# Basal-plane Drude plasma energy and maximum zone-centre phonon frequency without LO shift of crystals of space group I4_1/amd

We calculate the basal-plane Drude plasma energy and maximum zone-centre phonon frequency without LO shift of 9 crystals of space group I4_1/amd with PBEsol, running VASP, and collect the results in this table.

```
crystal  basal-plane Drude plasma energy (eV)  max. phonon at Γ, no LO shift (cm⁻¹)
CaSi2                                    4.41                                 470.7
SrSi2                                    3.91                                 435.6
LaSi2                                    5.30                                 413.8
LiAg                                     6.25                                 370.0
Al                                      12.12                                 287.0
AlAg                                     8.30                                 268.3
LaGa2                                    3.88                                 240.6
LaGe2                                    4.12                                 217.6
Sn                                       9.44                                 133.5
```

Al has the highest basal-plane Drude plasma energy in the table, at 12.12 eV, and LaGa2 has the lowest, at 3.88 eV. The maximum zone-centre phonon frequency without LO shift and the basal-plane Drude plasma energy show no clear relation in this table. Averaged over the 3 crystals that contain lanthanum, the basal-plane Drude plasma energy comes to 4.43 eV. The other crystals give a mean of 7.41 eV.